Using UPET with PET-OMat-S+D3(BJ), we calculated the change in volume per atom and distance to the site's neighbours of 9 aluminium-doped crystals that contain tin. Here are the numbers.

| crystal | crystal structure | defect | change in volume (%) | mean distance to neighbours (Å) |
|---|---|---|---|---|
| Mg2SiSnN4 | I-4 | Al-doped, cell of 32 atoms | 1.685 | 1.89 |
| Si3Ge5Sn2 | C2 | Al-doped, cell of 30 atoms | 0.743 | 2.46 |
| ZnSn3O4 | I4mm | Al-doped, cell of 32 atoms | -0.305 | 1.83 |
| Si4SnC5 | P3m1 | Al-doped, cell of 70 atoms | -1.000 | 1.96 |
| CaSnB2O6 | R-3 | Al-doped, cell of 40 atoms | -1.690 | 1.95 |
| ZnSnO3 | R3c | Al-doped, cell of 40 atoms | -2.125 | 1.97 |
| SrSnO3 | R-3 | Al-doped, cell of 30 atoms | -2.239 | 1.99 |
| Cd2SnO4 | Pbam | Al-doped, cell of 28 atoms | -2.392 | 2.05 |
| MgSnO2 | Pm | Al-doped, cell of 24 atoms | -11.909 | 1.88 |

The largest distance to the site's neighbours in the table belongs to Al-doped Si3Ge5Sn2 (2.46 Å), and the smallest to Al-doped ZnSn3O4 (1.83 Å). We see no clear link between the change in volume per atom and the distance to the site's neighbours for these crystals. The 6 crystals that contain oxygen have a mean distance to the site's neighbours of 1.94 Å, compared with 2.10 Å for the others.